### Table of Debye temperature and elastic constant C44 for crystals that contain tungsten

For 15 crystals that contain tungsten, the table gives the Debye temperature and elastic constant C44. The values come from calculations with PBE, carried out in VASP 6.6.1.

```
crystal    structure  elastic Debye temperature (K)  C44 (GPa)
Cs2WCl6        Fm-3m                         111.01          5
Rb2WBr6        Fm-3m                         104.77          6
Tl2WCl6        Fm-3m                         111.28          7
WC       zinc blende                         220.12         21
Cu5W          P6_322                         296.38         30
WC          wurtzite                         323.49         37
AlWCN           P3m1                         443.42         42
WSn2          P6_222                         290.31         59
WSiC2         P6_3mc                         503.49         60
NbW        CsCl type                         316.10         66
WO3        ReO3 type                         588.92         68
TaWMo2       Heusler                         371.93         97
ZrWN            P3m1                         440.70        105
TaW2          I4/mmm                         333.73        114
TaWMoN3           R3                         565.58        145
```

At 145 GPa, the elastic constant C44 of TaWMoN3 is the highest in the table. At the other end stands Cs2WCl6, with 5 GPa. The Debye temperature and the elastic constant C44 mostly rise together in this table. WSiC2 and TaW2 form an exception. The Debye temperature of WSiC2 (503.49 K) is higher than that of TaW2 (333.73 K). Even so, the elastic constant C44 of WSiC2 (60 GPa) is lower than that of TaW2 (114 GPa). The comparison of AlWCN and NbW likewise runs against the tendency. AlWCN has a Debye temperature of 443.42 K, which is higher than the 316.10 K of NbW. Its elastic constant C44 of 42 GPa is nevertheless lower than the 66 GPa of NbW.